# On the formation energies of crystals that contain gallium

Calculations with PBEsol in Quantum ESPRESSO provide the formation energies of 10 crystals that contain gallium, which are set out in the table below. Whereas the other quantities were calculated, the mean atomic mass is obtained directly from the formula of each crystal.

```
crystal               mean atomic mass (u)  formation energy (eV/atom)
YSc2Ga4InN8 (I-4m2)                   42.8                     -0.8308
Al3GaIn4P8 (P3m1)                     53.6                     -0.3450
GaBP2 (Pmc2_1)                        35.6                     -0.2547
GaInAs2 (R3m)                         83.6                     -0.2270
GaIn2N3 (Cc)                          56.9                     -0.2014
GaInSbP (I2_12_12_1)                  84.3                     -0.1586
Ga4BiSbAs2 (Pmm2)                     94.9                     -0.1303
Ga5In2Sb5As2 (Cm)                     95.5                     -0.1262
Al2Ga3InSb6 (P31m)                    92.4                     -0.0984
GaTlP2 (R3m)                          84.0                     -0.0433
```

Within this set, GaTlP2 has the highest formation energy, at -0.0433 eV/atom, whereas YSc2Ga4InN8 has the lowest formation energy, at -0.8308 eV/atom. The mean atomic mass and the formation energy broadly move together in this set, so that crystals with a higher mean atomic mass mostly show a higher formation energy as well. The comparison between Ga4BiSbAs2 and GaTlP2 does not fit this picture. The mean atomic mass of Ga4BiSbAs2 is 94.9 u, higher than the 84.0 u of GaTlP2, but the formation energy of Ga4BiSbAs2 is lower, at -0.1303 eV/atom compared with -0.0433 eV/atom.